We ran PET-OMat-S calculations in UPET on 13 crystals of space group Fmmm that contain tungsten, and the table shows the resulting lattice parameter a, maximum zone-centre phonon frequency without LO shift and shear modulus.

| crystal | a (Å) | max. phonon at Γ, no LO shift (cm⁻¹) | shear modulus (GPa) |
|---|---|---|---|
| W2MoSi6 | 4.561 | 429.46 | 157.9 |
| TaW2Si6 | 4.597 | 405.36 | 147.8 |
| WMo6 | 3.164 | 247.48 | 115.4 |
| W4Mo3 | 3.175 | 236.31 | 131.1 |
| W5Mo2 | 3.178 | 235.54 | 134.7 |
| W6Mo | 3.182 | 231.82 | 138.5 |
| Ta2WMo2 | 3.217 | 231.16 | 79.7 |
| NbW6 | 3.199 | 223.59 | 121.2 |
| Ti2W5 | 3.182 | 222.56 | 78.1 |
| NbW4 | 3.205 | 221.49 | 113.2 |
| TaW4 | 3.206 | 204.77 | 115.3 |
| Nb6W | 3.286 | 196.06 | 24.4 |
| Ta6W | 3.283 | 161.23 | 42.3 |

The shear modulus ranges from 24.4 GPa for Nb6W up to 157.9 GPa for W2MoSi6. There is a general tendency for the maximum zone-centre phonon frequency without LO shift to be higher in crystals whose shear modulus is higher, with some exceptions. W6Mo and WMo6 break the pattern: W6Mo has the higher shear modulus of the two (138.5 GPa versus 115.4 GPa), and still its maximum zone-centre phonon frequency without LO shift (231.82 cm⁻¹) is lower than that of WMo6 (247.48 cm⁻¹).